Each of the 8 films with (001) faces in the table was calculated with PBE in VASP, and the columns give the resulting mean nearest-neighbour distance, work function and surface energy.

| crystal | crystal structure | film | mean nearest-neighbour distance (Å) | work function (eV) | surface energy (J/m²) |
|---|---|---|---|---|---|
| Te(001) | Pm-3m | 16.0 Å | 3.1328 | 4.6 | 0.2 |
| PdBi2(001) | C2/m | 11.2 Å | 2.8367 | 4.1 | 0.4 |
| LaSb(001) | rock salt | 13.1 Å | 3.2306 | 3.8 | 0.5 |
| Mg2Cd(001) | Cmcm | 7.6 Å | 3.0749 | 3.9 | 0.6 |
| NiSi(001) | P2_13 | 6.8 Å | 2.3246 | 4.6 | 0.9 |
| RhO2(001) | rutile | 7.8 Å | 1.9160 | 5.5 | 2.0 |
| W2MoSi6(001) | Immm | 14.5 Å | 2.5862 | 4.9 | 2.7 |
| Co3Ir2(001) | Immm | 19.4 Å | 2.4702 | 4.9 | 2.7 |

Of all entries, RhO2(001) has the largest work function, 5.5 eV, and LaSb(001) the smallest, 3.8 eV. In this table, the work function tends to fall as the mean nearest-neighbour distance rises. Against this tendency, W2MoSi6(001) combines a larger mean nearest-neighbour distance than NiSi(001) (2.5862 Å against 2.3246 Å) with a work function that is larger (4.9 eV against 4.6 eV).